## Computed band gaps in crystals of space group P-43m that contain phosphorus

The table lists the band gaps of 7 crystals of space group P-43m that contain phosphorus, calculated with WC in Elk. All structures used here had previously been relaxed with PBE. The mean atomic mass requires no calculation beyond the formula, so it is not a computed result.

| crystal | mean atomic mass (u) | band gap (eV) |
|---|---|---|
| Ga4Sb3P | 84 | 0.00 |
| InB3P4 | 34 | 0.00 |
| GaB3P4 | 28 | 0.34 |
| Ga4As3P | 67 | 0.36 |
| AlB3P4 | 23 | 0.88 |
| Al4AsP3 | 34 | 1.19 |
| Al4As3P | 45 | 1.27 |

There is no obvious connection here between the band gap and the mean atomic mass. Along AlB3P4 0.88 eV, GaB3P4 0.34 eV, InB3P4 0.00 eV, one element changes down a single group, and each step brings a smaller value of the band gap.

The band gaps given here come from WC, which usually gives smaller values than measurement.